## Notes on density of states near the Fermi level, distance to the site's neighbours and change in volume per atom of point defects in crystals that contain platinum

Below are the density of states near the Fermi level, distance to the site's neighbours and change in volume per atom for 10 point defects in crystals that contain platinum. All values are my own calculations, done with PBE in VASP.

| crystal | crystal structure | defect | DOS within 0.4 eV of the Fermi level (states/eV per atom) | mean distance to neighbours (Å) | change in volume (%) |
|---|---|---|---|---|---|
| PdPt | P4/mmm | 25% Fe, −0.75% biaxial strain in the (001) plane | 1.279 | 2.775 | -1.368 |
| Fe3Pt | Cu3Au type | 16.7% Co | 1.043 | 2.630 | -0.993 |
| InPt5P | P4/mmm | Ag-doped, cell of 28 atoms | 0.326 | 2.875 | -0.450 |
| Pt2Ru3 | I4/mmm | 25% Pd, −0.8% biaxial strain in the (001) plane | 1.130 | 2.771 | -0.273 |
| PtIrO4 | P-42_1m | N-doped, cell of 24 atoms | 0.516 | 1.947 | -0.129 |
| NbAl3Pt2 | Pmc2_1 | Ga-doped, cell of 24 atoms | 0.465 | 2.816 | 0.280 |
| PdPtTe2 | Pm | 12.5% Al | 0.245 | 2.727 | 0.561 |
| Zn2Pt | antifluorite | Au-doped, cell of 24 atoms | 0.325 | 2.673 | 1.096 |
| PtRhO4 | Cmmm | Bi-doped, cell of 24 atoms | 0.585 | 2.147 | 4.343 |
| PtSi | Pnma | 25% Sb | 0.322 | 2.857 | 10.617 |

On the whole, the change in volume per atom is smaller where the density of states near the Fermi level is higher. One pair that does not fit is Bi-doped PtRhO4 (density of states near the Fermi level 0.585 states/eV per atom, change in volume per atom 4.343 %) and Ag-doped InPt5P (density of states near the Fermi level 0.326 states/eV per atom, change in volume per atom -0.450 %). The density of states near the Fermi level of Bi-doped PtRhO4 is higher, and still its change in volume per atom is larger. PdPt with 25% Fe has the highest density of states near the Fermi level in the table, 1.279 states/eV per atom, and PdPtTe2 with 12.5% Al has the lowest density of states near the Fermi level, 0.245 states/eV per atom.